## Crystals of space group I-42d: mean nearest-neighbour distance and minimum direct gap

Below are 7 crystals of space group I-42d with their mean nearest-neighbour distance and minimum direct gap. All values are calculated: PW91, run in GPAW.

```
crystal  mean nearest-neighbour distance (Å)  minimum direct gap (eV)
SiO2                                    1.63                      5.8
MgSiN2                                  1.85                      3.7
MgZnO2                                  1.99                      2.0
CuBS2                                   2.04                      1.8
MgSnN2                                  2.09                      1.0
AlCuS2                                  2.29                      1.6
GaCuS2                                  2.32                      0.6
```

The mean nearest-neighbour distance ranges from 1.63 Å for SiO2 to 2.32 Å for GaCuS2. The mean nearest-neighbour distance and the minimum direct gap tend to move in opposite directions here. Compare AlCuS2 and MgSnN2. The mean nearest-neighbour distance of AlCuS2 is larger (2.29 Å against 2.09 Å), but its minimum direct gap, 1.6 eV, is larger than that of MgSnN2, 1.0 eV.